# Calculated band gaps for crystals of four elements

Table lists 14 crystals of four elements with band gaps, calculated with G0W0@r2SCAN in VASP 6.6.1. Input structures: relaxed with r2SCAN. Mean atomic mass is not a calculated result. It follows from the formula.

```
crystal,structure,band gap (eV),mean atomic mass (u)
MgAlGaO4,Imma,6.700,26.43
SrGaBO4,Pnma,5.797,33.16
Sr2TaAlO6,Fm-3m,5.704,47.92
Li2TaNbO6,R3,5.278,38.37
Sr3HfSnO7,I4mm,4.972,56.00
GaSnBO4,Pnma,4.534,37.61
HfSnPb2O6,P4/mmm,3.060,80.76
MgCdSeS,Pmm2,3.045,61.94
Na2Mg2SbP,P4mm,1.873,41.22
AlGa4In3N8,Pm,1.736,47.65
Ga6SbAsP4,C222,1.629,61.58
Cd2Pb2TeS3,R3m,1.304,107.88
Cu2ZnSnS4,I-42m,0.561,54.93
MgSn2PbTe4,P2/m,0.389,122.42
```

Range of band gap: from 0.389 eV for MgSn2PbTe4 to 6.700 eV for MgAlGaO4. In most rows a higher mean atomic mass goes with a smaller band gap. Sr3HfSnO7 vs Na2Mg2SbP: the mean atomic mass of Sr3HfSnO7 is higher (56.00 u vs 41.22 u), its band gap larger (4.972 eV vs 1.873 eV). Contrary to the trend. Crystals that contain oxygen: 7, mean band gap 5.149 eV. All others: mean 1.505 eV.

Whether every crystal listed here can be synthesized is not settled by calculations of this kind, and some are known only on paper.